Listed are 6 crystals of space group Pbcn that contain oxygen with their transverse speed of sound, band gap, Poisson's ratio and shear modulus, as calculated with PBEsol in the unnamed plane-wave code.

| crystal | transverse speed of sound (km/s) | band gap (eV) | Poisson's ratio | shear modulus (GPa) |
|---|---|---|---|---|
| SiO2 | 7.1 | 5.628 | 0.212 | 220.51 |
| NbAlO4 | 4.8 | 2.752 | 0.293 | 116.26 |
| TiO2 | 4.5 | 2.660 | 0.326 | 88.05 |
| ZnTe2O5 | 2.3 | 2.301 | 0.300 | 31.28 |
| GeO2 | 4.6 | 1.897 | 0.266 | 133.35 |
| SnO2 | 3.4 | 1.251 | 0.306 | 81.57 |

- SiO2 has the largest band gap in the table, 5.628 eV. The smallest band gap, 1.251 eV, belongs to SnO2.
- The transverse speed of sound and the band gap largely follow each other: a higher transverse speed of sound usually comes with a larger band gap.
- An exception: the transverse speed of sound of GeO2 is higher than that of TiO2 (4.6 km/s against 4.5 km/s), whereas its band gap is smaller (1.897 eV against 2.660 eV).
- The band gap decreases at every step down the group: SiO2 5.628 eV, GeO2 1.897 eV, SnO2 1.251 eV.